## Calculated Young's modulus and transverse speed of sound for crystals of three elements

Let's start with the table. It holds the Young's modulus and transverse speed of sound of 14 crystals of three elements, all computed with PBEsol in the unnamed code.

| crystal | structure | Young's modulus (GPa) | transverse speed of sound (km/s) |
|---|---|---|---|
| TiNb2N3 | Cmcm | 479.43 | 5.0 |
| ZrTiN2 | P4/mmm | 425.71 | 5.1 |
| Ta6CN2 | P312 | 408.76 | 3.2 |
| Zr2WN3 | P-3m1 | 346.81 | 3.6 |
| Al5CoRu4 | P4/mmm | 287.61 | 3.8 |
| ThY3N4 | Pm-3m | 279.34 | 3.8 |
| YGaN2 | P4/mmm | 262.89 | 4.1 |
| PtSbAs | P2_13 | 191.42 | 2.6 |
| Sc2GeO5 | C2/c | 166.47 | 4.0 |
| CoAuSn2 | P-3m1 | 127.17 | 2.1 |
| La3AlN | Pm-3m | 111.75 | 2.7 |
| AlGaAu | R-3m | 81.82 | 1.8 |
| ZnBeTe2 | I-42d | 79.28 | 2.4 |
| CsSnCl3 | Pnma | 20.29 | 1.4 |

- Roughly speaking, the crystals that have the higher transverse speed of sound are also the ones with the higher Young's modulus, though there are exceptions.
- Not every pair fits. For YGaN2 the transverse speed of sound is 4.1 km/s and for Ta6CN2 it is 3.2 km/s, so YGaN2 is ahead there. Its Young's modulus, however, is lower: 262.89 GPa for YGaN2, 408.76 GPa for Ta6CN2.
- Look also at Sc2GeO5 and Zr2WN3. Here Sc2GeO5 has the higher transverse speed of sound, 4.0 km/s against 3.6 km/s, while its Young's modulus, at 166.47 GPa, is lower than that of Zr2WN3, which is 346.81 GPa.